# Calculated Poisson's ratio and elastic constant C12 for crystals that contain ruthenium

The table lists the Poisson's ratio and elastic constant C12 of 10 crystals that contain ruthenium, calculated with PET-OMAD-S in UPET 0.3.1.

```
crystal      structure  Poisson's ratio  C12 (GPa)
Ru6WMo           P-6m2             0.30        222
Ta2CuRu           P4mm             0.35        215
TaAl2Ru         I4/mmm             0.35        204
TiAgPtRu         F-43m             0.44        202
VRuSi     half-Heusler             0.41        181
CuRu3            P-6m2             0.29        169
RuSi             P2_13             0.31        162
ZrAl2Ru          F-43m             0.39        141
TiRu5W4         P4/mmm             0.32        141
Ti2CuRu           P4mm             0.31        128
```

In this table the elastic constant C12 and the Poisson's ratio show no clear relation. TaAl2Ru (204 GPa) and TiAgPtRu (202 GPa) differ little in elastic constant C12. Their Poisson's ratio, however, is 0.35 and 0.44 respectively. The highest Poisson's ratio belongs to TiAgPtRu and the lowest Poisson's ratio to CuRu3.